## Calculated Fermi velocity and mean nearest-neighbour distance of crystals of space group Cmmm

Listed below are the calculated Fermi velocity and mean nearest-neighbour distance of 16 crystals of space group Cmmm. The calculations were done with LDA in GPAW.

| crystal | mean Fermi velocity (×10⁵ m/s) | mean nearest-neighbour distance (Å) |
|---|---|---|
| MnMo | 4.04 | 2.5203 |
| Ag3Au | 12.07 | 2.8397 |
| TiVSi2 | 3.29 | 2.4865 |
| TaGa | 5.83 | 2.7205 |
| AlW | 7.36 | 2.6656 |
| Pt3Rh | 3.48 | 2.7276 |
| NbMo3 | 7.27 | 2.6838 |
| NbRu | 4.19 | 2.6715 |
| NiCu3 | 4.85 | 2.4667 |
| Ag3Pd | 8.82 | 2.7879 |
| HfSi | 5.41 | 2.7031 |
| NbW | 8.21 | 2.7463 |
| AgAuSb2 | 12.23 | 2.9080 |
| CuPt3 | 5.25 | 2.6871 |
| NbWMo2 | 7.57 | 2.6933 |
| ZnAg3 | 11.29 | 2.7645 |

In most cases, a higher Fermi velocity goes together with a larger mean nearest-neighbour distance. AlW is an exception to this trend: its Fermi velocity is higher than that of Pt3Rh (7.36 ×10⁵ m/s against 3.48 ×10⁵ m/s), yet its mean nearest-neighbour distance is smaller (2.6656 Å against 2.7276 Å). Among the crystals in the table, AgAuSb2 has the largest mean nearest-neighbour distance (2.9080 Å) and NiCu3 has the smallest mean nearest-neighbour distance (2.4667 Å).